**Crystals of two elements: Fermi velocity and density of states near the Fermi level**

The Fermi velocity and density of states near the Fermi level given here for 11 crystals of two elements come from vdW-DF-cx calculations in VASP 6.6.1. The structures used here are those relaxed with PBEsol. Mean atomic mass is derived from composition and is not a calculated result.

```
crystal,structure,mean Fermi velocity (×10⁵ m/s),DOS within 0.2 eV of the Fermi level (states/eV per atom),mean atomic mass (u)
Ta2V,I4/mmm,4.1,1.47,137.61
AlOs3,Fm-3m,2.6,1.05,149.42
CoCu,Cmmm,3.1,1.03,61.24
TiRh,R-3m,4.3,0.97,75.39
Cr3Si,Fm-3m,3.0,0.90,46.02
AlMo3,Fm-3m,4.5,0.82,78.71
CuO,P4_2/mmc,3.0,0.56,39.77
WMo,Cmmm,7.8,0.54,139.90
LaC2,I4/mmm,7.3,0.34,54.31
ZrGa3,I4/mmm,7.3,0.28,75.10
LuC2,I4/mmm,10.2,0.23,66.33
```

Crystals with a higher density of states near the Fermi level mostly have a lower Fermi velocity. TiRh is an exception: its density of states near the Fermi level is higher than that of CuO (0.97 states/eV per atom against 0.56 states/eV per atom), yet its Fermi velocity is higher (4.3 ×10⁵ m/s against 3.0 ×10⁵ m/s). The highest Fermi velocity belongs to LuC2 (10.2 ×10⁵ m/s), the lowest Fermi velocity to AlOs3 (2.6 ×10⁵ m/s).